The table lists 7 crystals that contain tantalum with their Poisson's ratio, mean nearest-neighbour distance and transverse speed of sound, calculated with MACE-MPA-0 in MACE.

| crystal | structure | Poisson's ratio | mean nearest-neighbour distance (Å) | transverse speed of sound (km/s) |
|---|---|---|---|---|
| TaNbN2 | Fdd2 | 0.281 | 2.20 | 3.9 |
| ScTaO4 | I4_1md | 0.303 | 2.00 | 3.6 |
| Ta2Nb4C3 | Cm | 0.326 | 2.19 | 3.1 |
| TaNbAs4 | P2/m | 0.266 | 2.62 | 3.0 |
| Ta3MoSi2 | Fmm2 | 0.315 | 2.58 | 3.0 |
| Ta3NbN4O4 | Cm | 0.355 | 1.96 | 2.9 |
| TaPO | P2_1/c | 0.352 | 2.18 | 2.1 |

Of all entries, the mean nearest-neighbour distance is largest for TaNbAs4, at 2.62 Å, and smallest for Ta3NbN4O4, at 1.96 Å. Crystals with a larger mean nearest-neighbour distance mostly have a lower Poisson's ratio. An exception is Ta2Nb4C3: its mean nearest-neighbour distance is larger than that of ScTaO4 (2.19 Å against 2.00 Å), yet its Poisson's ratio is higher (0.326 against 0.303). Similar mean nearest-neighbour distance, different Poisson's ratio: TaNbN2 has 2.20 Å and 0.281, TaPO has 2.18 Å and 0.352.